Defect formation energy and maximum shift of a host atom of selenium vacancies

We calculated the defect formation energy and maximum shift of a host atom of 9 selenium vacancies with MACE-MPA-0+D3(BJ), using MACE. The results are listed below.

| crystal | crystal structure | defect | defect formation energy (eV) | max. shift of a host atom (Å) |
|---|---|---|---|---|
| Mo4Te2Se3S3 | Pm | Se vacancy (site 2 of 3), cell of 23 atoms | 3.00 | 0.03 |
| Sc2TeSe2 | R3m | Se vacancy (6-fold site), −1% biaxial strain in the (0001) plane, cell of 34 atoms | 4.22 | 0.12 |
| W2Se3S | P3m1 | Se vacancy (site 1 of 3), cell of 23 atoms | 2.80 | 0.16 |
| WSeS | – | Se vacancy, sheet, cell of 35 atoms | 2.37 | 0.18 |
| GaSe | P6_3/mmc | Se vacancy, cell of 31 atoms | 2.92 | 0.22 |
| GeSb2Te2Se2 | – | Se vacancy (6-fold site), sheet, cell of 27 atoms | 1.44 | 0.23 |
| SnSe2 | – | Se vacancy, sheet, cell of 35 atoms | 1.31 | 0.24 |
| Ga3InSe3S | P3m1 | Se vacancy (site 1 of 3), cell of 31 atoms | 1.70 | 0.35 |
| Sb2TeSe | P3m1 | Se vacancy (site 3 of 3), cell of 35 atoms | 1.81 | 0.36 |

The defect formation energy and the maximum shift of a host atom tend to move in opposite directions: a higher defect formation energy usually comes with a smaller maximum shift of a host atom. The tendency does not hold for the Se vacancy in Sb2TeSe and the Se vacancy in GeSb2Te2Se2. Although the Se vacancy in Sb2TeSe has a higher defect formation energy (1.81 eV against 1.44 eV), its maximum shift of a host atom of 0.36 Å is larger than the 0.23 Å of the Se vacancy in GeSb2Te2Se2.

Only neutral defects are considered. Their energies assume that atoms are exchanged with the pure elements.